### Crystals of space group P-62m: computed mean nearest-neighbour distance and density

Collected here are the mean nearest-neighbour distance and density of 9 crystals of space group P-62m, as obtained from SevenNet-0 calculations in SevenNet 0.13.0. Unlike the other columns, the mean atomic mass is not calculated but follows directly from the formula.

```
crystal    mean nearest-neighbour distance (Å)  mean atomic mass (u)  density (g/cm³)
Pt2Si                                    2.444                 139.4           15.540
FeCo2MoP2                                2.243                  55.3            7.894
Pt2Ge                                    2.526                 154.3           16.131
NiPdGe                                   2.531                  79.2            9.545
ZrO                                      2.238                  53.6            6.997
Ta9Co2S6                                 2.462                 114.0           10.486
MoN                                      2.044                  55.0            8.220
Zr6FeTe2                                 2.828                  95.4            7.394
Ni6Si2B                                  2.230                  46.6            7.534
```

Where the mean nearest-neighbour distance is larger, the mean atomic mass is mostly higher too. NiPdGe and Pt2Si run against this tendency: the mean nearest-neighbour distance of NiPdGe is larger (2.531 Å against 2.444 Å), yet its mean atomic mass is lower (79.2 u against 139.4 u). Zr6FeTe2 has the largest mean nearest-neighbour distance in the table, 2.828 Å, and MoN the smallest mean nearest-neighbour distance, 2.044 Å.